For 10 crystals of space group Cmcm that contain oxygen, the band gap and volume per atom were calculated with PBEsol using VASP. The results are collected in the following table. Unlike the other columns, the mean atomic mass is not obtained from the calculations but from the composition.

```
crystal	band gap (eV)	volume per atom (Å³)	mean atomic mass (u)
K2PbO3	1.1	18.7	55.6
TaAgO3	1.5	16.9	67.4
BaSrZrO4	3.1	15.9	54.3
CrNO4	0.0	14.4	21.7
LaY2TaO7	3.6	13.4	55.4
SrSnO3	2.4	13.2	50.9
MgCdCuO3	0.0	12.2	41.4
CrAsO4	0.2	11.1	31.8
CrPO4	0.7	10.2	24.5
Li2SO4	6.1	9.7	15.7
```

A larger volume per atom generally goes together with a higher mean atomic mass in this table. CrNO4 and MgCdCuO3 run against this tendency. CrNO4 has the larger volume per atom of the two (14.4 Å³ against 12.2 Å³), yet its mean atomic mass is lower (21.7 u against 41.4 u). The largest volume per atom in the table belongs to K2PbO3, at 18.7 Å³. The smallest belongs to Li2SO4, at 9.7 Å³. Along CrNO4 14.4 Å³, CrPO4 10.2 Å³, CrAsO4 11.1 Å³, where a single element moves down its group, the volume per atom rises at some steps and falls at others.